Point defects in crystals that contain tellurium: change in volume per atom and distance to the site's neighbours

Calculated with rVV10 in Quantum ESPRESSO, the change in volume per atom and distance to the site's neighbours of 7 point defects in crystals that contain tellurium are collected in the table below.

| crystal | crystal structure | defect | change in volume (%) | mean distance to neighbours (Å) |
|---|---|---|---|---|
| ScGe2SbTe5 | P3m1 | Se-doped, cell of 36 atoms | −0.77 | 2.83 |
| Ge2Sb2Te5 | P-3m1 | 25% Pb | 0.02 | 3.29 |
| Sc2GeSb2Te7 | P3m1 | I-doped, cell of 36 atoms | 0.87 | 3.06 |
| BiTe | P-3m1 | I-doped, cell of 36 atoms | 0.97 | 3.33 |
| WMoTe3S | P3m1 | Hf-doped, cell of 24 atoms | 2.35 | 2.72 |
| WMo3Te7Se | P3m1 | 16.7% Bi | 3.68 | 3.16 |
| HgTe | zinc blende | 25% I | 7.21 | 3.16 |

No clear link between the distance to the site's neighbours and the change in volume per atom appears among these crystals. Among these crystals, I-doped BiTe has the largest distance to the site's neighbours, at 3.33 Å, while Hf-doped WMoTe3S has the smallest, at 2.72 Å.